Results for surface energy and mean nearest-neighbour distance of films that contain silicon

This table contains 9 films that contain silicon. Their surface energy and mean nearest-neighbour distance were computed in UPET with PET-OMat-S.

| crystal | crystal structure | film | surface energy (J/m²) | mean nearest-neighbour distance (Å) |
|---|---|---|---|---|
| Y3Si2I(11-20) | P-3m1 | 8.3 Å | 0.97 | 2.83 |
| ZrMoSi(110) | Fmmm | 6.6 Å | 2.05 | 2.61 |
| ZrPtSi(010) | Pnma | 7.8 Å | 2.14 | 2.54 |
| TiMoSi3Ge(100) | C2 | 6.2 Å | 1.77 | 2.53 |
| Si4Ge5Pb(100) | I-4m2 | 4.1 Å | 0.66 | 2.49 |
| LaNiSi(100) | I4_1md | 4.2 Å | 1.12 | 2.46 |
| CoIrSi2(100) | P2_1 | 9.1 Å | 1.97 | 2.31 |
| CoSi(001) | P2_13 | 11.0 Å | 1.88 | 2.30 |
| NiSi(100) | Pnma | 7.8 Å | 1.98 | 2.28 |

In this set, the mean nearest-neighbour distance and the surface energy appear to be unrelated. The smallest mean nearest-neighbour distance was calculated for NiSi(100) and the largest for Y3Si2I(11-20), with values of 2.28 Å and 2.83 Å respectively.